The workflow computed density of states near the Fermi level and net spin moment per atom for 6 films that contain iron. It used vdW-DF-cx as the method and SIESTA 5.4.2 as the program. The results are collected in the following table. The crystal structures were relaxed beforehand with PBE.

| crystal | crystal structure | film | DOS within 0.2 eV of the Fermi level (states/eV per atom) | net moment per atom (μB) |
|---|---|---|---|---|
| Fe3Pt(111) | Cu3Au type | 8.6 Å | 1.200 | 2.2 |
| FeCo4(001) | Immm | 6.3 Å | 1.129 | 1.9 |
| Fe3Ni2(001) | Immm | 6.7 Å | 1.035 | 1.9 |
| FeNi(11-20) | WC type | 8.8 Å | 1.027 | 1.7 |
| FeNi3(111) | Cu3Au type | 8.2 Å | 0.869 | 1.2 |
| YFe2B2(100) | I4/mmm | 5.4 Å | 0.669 | 0.5 |

Of all crystals in the table, Fe3Pt(111) has the highest density of states near the Fermi level, with 1.200 states/eV per atom. YFe2B2(100) has the lowest, with 0.669 states/eV per atom. Crystals with a higher density of states near the Fermi level mostly have a larger net spin moment per atom as well.